**Crystals of four elements: volume per atom and density**

The table holds calculated volume per atom and density of 10 crystals of four elements. Method: PBE. Program: VASP. The column for mean atomic mass is not a result of the calculations. It is taken from the formula.

```
crystal,volume per atom (Å³),mean atomic mass (u),density (g/cm³)
CdSnBi2Te4 (I-42m),30.61,144.9,7.9
Ta2SiI2O (P4mm),24.87,110.0,7.3
ZnPtP2Te3 (P4/mmm),24.98,100.7,6.7
ZnCd2Te2S (Pmm2),27.06,96.2,5.9
LiTaBe2N3 (P-6m2),10.32,35.4,5.7
YBe2Al2Au (P4/mmm),18.14,59.6,5.5
Ga3InAsP (P4/mmm),24.50,71.6,4.9
ZrAl3B3N (P6/mmm),12.63,27.3,3.6
Mg2BeSeO2 (Pmmm),15.06,28.1,3.1
KNaHCl (P4/nmm),24.27,24.6,1.7
```

CdSnBi2Te4 has the highest density in the table, 7.9 g/cm³. The lowest density belongs to KNaHCl, with 1.7 g/cm³. Sorted by density, the crystals show a mostly rising mean atomic mass. A crystal with a higher density usually has a higher mean atomic mass. LiTaBe2N3 does not follow this. Its density is higher than that of Ga3InAsP, 5.7 g/cm³ against 4.9 g/cm³. Yet its mean atomic mass is lower: 35.4 u against 71.6 u. Volume per atom: 24.50 Å³ for Ga3InAsP, 10.32 Å³ for LiTaBe2N3. This difference outweighs the heavier atoms of Ga3InAsP. So Ga3InAsP is less dense. Density is mean atomic mass over volume per atom.